This entry collects the volume per atom and density of 11 crystals that contain chlorine. The values are results of LDA calculations performed with VASP 6.6.1. The mean atomic mass given in the table is determined by the composition alone and does not derive from the calculations.

| crystal | structure | volume per atom (Å³) | density (g/cm³) | mean atomic mass (u) |
|---|---|---|---|---|
| LiCl | zinc blende | 18.80 | 1.87 | 21.20 |
| NaCl | NiAs type | 20.48 | 2.37 | 29.22 |
| NaCl | rock salt | 20.46 | 2.37 | 29.22 |
| NaCl | CsCl type | 19.12 | 2.54 | 29.22 |
| SrCl2 | fluorite | 26.32 | 3.33 | 52.84 |
| TiClO | Pmmn | 15.22 | 3.61 | 33.11 |
| CsCdCl3 | P4/mmm | 27.01 | 4.33 | 70.33 |
| CsPbCl3 | cubic perovskite | 33.26 | 4.46 | 89.29 |
| Cs2GeCl | P4/mmm | 32.51 | 4.77 | 93.47 |
| InCl | Cmc2_1 | 25.93 | 4.81 | 75.13 |
| AgCl | zinc blende | 24.09 | 4.94 | 71.66 |

The mean atomic mass generally increases with the density. Where the density is higher, the mean atomic mass is for the most part higher too. An exception is found in AgCl and CsPbCl3. The density of AgCl is higher (4.94 g/cm³ against 4.46 g/cm³), but its mean atomic mass, at 71.66 u, is lower than that of CsPbCl3, at 89.29 u. Despite having heavier atoms, CsPbCl3 has the lower density. Its volume per atom is 33.26 Å³, against 24.09 Å³ for AgCl, and this accounts for the difference. The density ranges from 1.87 g/cm³ for LiCl to 4.94 g/cm³ for AgCl.